Calculated density of states near the Fermi level and Fermi velocity of crystals of space group R3m

Calculations with PBE in CP2K 2026.2 provided the density of states near the Fermi level and Fermi velocity for the 6 crystals of space group R3m in the following table. The crystal structures were relaxed with rev-vdW-DF2 before these calculations. No calculation is needed for the mean atomic mass, which is determined by the formula.

| crystal | DOS within 0.2 eV of the Fermi level (states/eV per atom) | mean Fermi velocity (×10⁵ m/s) | mean atomic mass (u) |
|---|---|---|---|
| AgPNCl | 0.35 | 3.9 | 47 |
| ReTe2 | 0.84 | 2.4 | 147 |
| GaBSbP | 0.35 | 9.1 | 58 |
| InBSbP | 0.33 | 8.5 | 70 |
| TiSiSnC | 0.61 | 2.5 | 52 |
| NbSiSnC | 0.58 | 4.5 | 63 |

Where the density of states near the Fermi level is higher, the Fermi velocity is in most cases lower. For GaBSbP and InBSbP, the tendency is reversed. Although GaBSbP has the higher density of states near the Fermi level (0.35 states/eV per atom against 0.33 states/eV per atom), its Fermi velocity of 9.1 ×10⁵ m/s is higher than that of InBSbP, 8.5 ×10⁵ m/s. For Fermi velocity, the extremes are GaBSbP with 9.1 ×10⁵ m/s and ReTe2 with 2.4 ×10⁵ m/s. The 3 crystals that contain phosphorus have a mean Fermi velocity of 7.2 ×10⁵ m/s, while the others average 3.1 ×10⁵ m/s.